# Worked example: density and effective hole mass of crystals that contain indium

Here we look at 7 crystals that contain indium. Their density and effective hole mass were calculated with r2SCAN, using the unnamed plane-wave code, and are collected in the table.

```
crystal      structure  density (g/cm³)  hole mass (mₑ)
Al2GaIn3N6        C2/m              7.2             0.6
ScInN2          P4/nmm              6.5             0.5
Sc2AlIn2N5         R3m              6.1             0.6
YSc3InN5           R3m              5.5             0.4
GaInAs2           Amm2              5.4             0.1
Al2GaInSbP3         P1              4.0             0.3
Al2In3P5          Imm2              3.9             0.3
```

The density ranges from 3.9 g/cm³ for Al2In3P5 up to 7.2 g/cm³ for Al2GaIn3N6. On the whole, a larger effective hole mass goes with a higher density in this table.

Check Al2In3P5 and GaInAs2 for yourself. Al2In3P5 has the larger effective hole mass (0.3 mₑ, against 0.1 mₑ for GaInAs2), yet its density (3.9 g/cm³) is lower than that of GaInAs2 (5.4 g/cm³). Splitting the table helps: the 4 crystals that contain nitrogen average 6.3 g/cm³ in density, while the others average 4.4 g/cm³.